# Calculated values of minimum optical phonon frequency, density and maximum zone-centre phonon frequency without LO shift for crystals that contain tungsten

The table below lists the minimum optical phonon frequency, density and maximum zone-centre phonon frequency without LO shift of 7 crystals that contain tungsten, which I calculated with PET-OMAD-S in UPET 0.3.1.

```
crystal,structure,min. optical phonon at Γ (cm⁻¹),density (g/cm³),"max. phonon at Γ, no LO shift (cm⁻¹)"
AgW4,I4/m,129,17.56,195.10
W4N3,I4/mmm,-191,16.93,638.67
PdWGe,P-62m,102,13.52,294.95
SrW2O6,P-31m,-123,7.28,635.19
TaAl6W,C2/m,99,7.21,360.12
Ti3WSi8,Amm2,117,5.52,456.28
WSe3,P4/nmm,-57,5.40,328.74
```

In general, the maximum zone-centre phonon frequency without LO shift is lower where the minimum optical phonon frequency is higher, though not in every case. The tendency does not hold for Ti3WSi8 and WSe3. The minimum optical phonon frequency of Ti3WSi8 is higher (117 cm⁻¹, against -57 cm⁻¹ for WSe3). Its maximum zone-centre phonon frequency without LO shift is higher (456.28 cm⁻¹, against 328.74 cm⁻¹). The lowest maximum zone-centre phonon frequency without LO shift in this set is that of AgW4 (195.10 cm⁻¹), and the highest is that of W4N3 (638.67 cm⁻¹).

In this table I list negative frequencies for imaginary modes. An imaginary frequency shows that the structure is not stable in this form.